Calculated volume per atom, transverse speed of sound and Poisson's ratio for crystals that contain magnesium

The table below lists volume per atom, transverse speed of sound and Poisson's ratio for 15 crystals that contain magnesium, calculated with PET-OMat-S in UPET.

<table>
<tr><th>crystal</th><th>structure</th><th>volume per atom (Å³)</th><th>transverse speed of sound (km/s)</th><th>Poisson's ratio</th></tr>
<tr><td>Mg3Hg3SeS5</td><td>P3m1</td><td>25.6</td><td>1.869</td><td>0.347</td></tr>
<tr><td>MgCu2GeTe4</td><td>I-4</td><td>29.2</td><td>1.881</td><td>0.320</td></tr>
<tr><td>Mg3ZnCd4Te5Se3</td><td>Pm</td><td>32.1</td><td>1.740</td><td>0.334</td></tr>
<tr><td>Mg2GaAgSe4</td><td>I-42m</td><td>26.3</td><td>1.907</td><td>0.350</td></tr>
<tr><td>MgSnS2</td><td>P4/mmm</td><td>21.9</td><td>2.896</td><td>0.278</td></tr>
<tr><td>Mg4SiGe</td><td>P4/mmm</td><td>21.7</td><td>4.131</td><td>0.210</td></tr>
<tr><td>MgTiSe3</td><td>R-3</td><td>22.6</td><td>2.306</td><td>0.311</td></tr>
<tr><td>LiMgPd2</td><td>Heusler</td><td>14.9</td><td>2.269</td><td>0.316</td></tr>
<tr><td>MgAlInO4</td><td>R3m</td><td>11.5</td><td>3.770</td><td>0.309</td></tr>
<tr><td>Mg4CdSe4S</td><td>Imm2</td><td>26.8</td><td>2.141</td><td>0.347</td></tr>
<tr><td>Mg6AgSb</td><td>Amm2</td><td>22.3</td><td>1.699</td><td>0.373</td></tr>
<tr><td>Mg2Zn2SeS3</td><td>P3m1</td><td>22.5</td><td>2.619</td><td>0.328</td></tr>
<tr><td>YMgCdAu</td><td>F-43m</td><td>21.8</td><td>1.567</td><td>0.366</td></tr>
<tr><td>Mg7SeS6</td><td>Imm2</td><td>23.6</td><td>2.910</td><td>0.343</td></tr>
<tr><td>MgZn2Se2S</td><td>Cmc2_1</td><td>23.5</td><td>2.423</td><td>0.312</td></tr>
</table>

Transverse speed of sound and Poisson's ratio tend to move in opposite directions: where transverse speed of sound is higher, Poisson's ratio is usually lower. Mg7SeS6 and MgTiSe3 do not fit this pattern. Transverse speed of sound is higher for Mg7SeS6 (2.910 km/s against 2.306 km/s), while its Poisson's ratio is higher (0.343 against 0.311). Values of Poisson's ratio range from 0.210 for Mg4SiGe to 0.373 for Mg6AgSb.